This entry collects band gap and effective hole mass of 9 crystals that contain zinc. We calculated everything with PBEsol+U, using VASP 6.6.1. All geometries had been relaxed with r2SCAN before this step. The column for mean atomic mass is just taken from the formula, no calculation involved.

| crystal | structure | mean atomic mass (u) | band gap (eV) | hole mass (mₑ) |
|---|---|---|---|---|
| ZnAl2O4 | spinel | 26 | 4.301 | 1.44 |
| Zn3WN4 | Pmn2_1 | 55 | 2.797 | 1.38 |
| Zn6WMoN8 | Pm | 49 | 2.400 | 1.44 |
| Zn3MoN4 | Pmn2_1 | 44 | 2.322 | 1.51 |
| Li2ZnSnS4 | Pc | 41 | 2.296 | 0.74 |
| Zn2BeSe2S | P3m1 | 55 | 2.052 | 0.33 |
| SrZn2O3 | Immm | 44 | 1.808 | 1.06 |
| Zn5CdS6 | P3m1 | 53 | 1.624 | 0.59 |
| ZnIn4P4S | R3m | 68 | 0.516 | 0.16 |

- Of all crystals in the table, Zn3MoN4 has the largest effective hole mass (1.51 mₑ) and ZnIn4P4S the smallest effective hole mass (0.16 mₑ).
- In most cases the crystal with the larger effective hole mass also has the larger band gap.
- Zn3MoN4 and Zn3WN4 don't fit this. The effective hole mass of Zn3MoN4 is larger (1.51 mₑ vs. 1.38 mₑ), but its band gap of 2.322 eV is smaller than the 2.797 eV of Zn3WN4.
- If we group the 4 crystals that contain sulfur on their own, their effective hole mass averages 0.46 mₑ. The others average 1.37 mₑ.